Here we compare 8 crystals of three elements in terms of their formation energy and maximum atomic spin moment. The values were computed with PBE, using VASP 6.6.1. The mean atomic mass is included for reference. It comes from the formula, not from the calculations.

<table>
<tr><th>crystal</th><th>structure</th><th>formation energy (eV/atom)</th><th>mean atomic mass (u)</th><th>max. spin moment of an atom (μB)</th></tr>
<tr><td>MnPd2Sb</td><td>Pm-3m</td><td>-0.26</td><td>97</td><td>4.0</td></tr>
<tr><td>Mn2Co3Ni3</td><td>P-4m2</td><td>-0.01</td><td>58</td><td>2.9</td></tr>
<tr><td>Co2NiPt</td><td>Cmmm</td><td>-0.03</td><td>93</td><td>1.8</td></tr>
<tr><td>TaAl4Co15</td><td>P4/mmm</td><td>-0.20</td><td>59</td><td>1.7</td></tr>
<tr><td>Cr3GeC</td><td>Cmcm</td><td>-0.07</td><td>48</td><td>1.4</td></tr>
<tr><td>Ti4Fe3Co</td><td>Im-3m</td><td>-0.42</td><td>52</td><td>0.7</td></tr>
<tr><td>In2Cu2O5</td><td>P6_3/mmc</td><td>-0.94</td><td>49</td><td>0.6</td></tr>
<tr><td>Ni21Sn2P6</td><td>Fm-3m</td><td>-0.42</td><td>57</td><td>0.0</td></tr>
</table>

As a rule, crystals with a larger maximum atomic spin moment also tend to have a higher mean atomic mass, though the tendency is not strict. Compare Cr3GeC with Ni21Sn2P6. Although Cr3GeC has the larger maximum atomic spin moment (1.4 μB versus 0.0 μB), its mean atomic mass of 48 u is lower than that of Ni21Sn2P6, which is 57 u. Of the crystals in the table, MnPd2Sb has the largest maximum atomic spin moment, at 4.0 μB, and Ni21Sn2P6 the smallest, at 0.0 μB.